All 11 silicon-doped crystals in the table were run with MACE-MPA-0 in MACE 0.3.16, and the columns give change in volume per atom, distance to the site's neighbours and substitution energy.

\begin{tabular}{lrrrrr}
\hline
crystal & crystal structure & defect & change in volume (\%) & mean distance to neighbours (Å) & substitution energy (eV) \\
\hline
GaInN2 & P3m1 & Si-doped, +0.75\% biaxial strain in the (0001) plane, cell of 36 atoms & 2.239 & 2.354 & 3.666 \\
MgAlInO4 & R3m & Si-doped, cell of 28 atoms & 0.699 & 1.782 & 2.214 \\
Ga5BAs6 & Pmm2 & Si-doped, cell of 24 atoms & -0.356 & 2.383 & 1.055 \\
Ga4AsP3 & R-3m & Si-doped, cell of 32 atoms & -0.386 & 2.371 & 0.506 \\
Fe2CoGe & F-43m & Si-doped, cell of 32 atoms & -0.802 & 2.444 & -0.779 \\
Al3GaAs2P2 & Pm & Si-doped, cell of 32 atoms & -1.055 & 2.351 & 0.855 \\
RbGa3 & I-4m2 & Si-doped, cell of 24 atoms & -1.087 & 2.533 & 0.456 \\
Al6Sb3As2P & P3m1 & Si-doped, cell of 48 atoms & -1.166 & 2.423 & 0.639 \\
Sc5InN6 & P-3m1 & Si-doped, cell of 48 atoms & -2.220 & 2.047 & -1.117 \\
ScAl2N3 & P6\_3mc & Si-doped, cell of 36 atoms & -2.622 & 1.768 & 0.343 \\
InCuO2 & R-3m & Si-doped, cell of 28 atoms & -5.625 & 1.847 & -2.032 \\
\hline
\end{tabular}

Si-doped GaInN2 has the largest change in volume per atom here (2.239 %), and Si-doped InCuO2 the smallest (−5.625 %). Mostly, the crystals with a higher substitution energy also show a larger change in volume per atom. Against the tendency, Si-doped Al6Sb3As2P and Si-doped Fe2CoGe stand the other way round in change in volume per atom: Si-doped Al6Sb3As2P has the higher substitution energy (0.639 eV vs. −0.779 eV), but a change in volume per atom of −1.166 %, which is smaller than −0.802 %.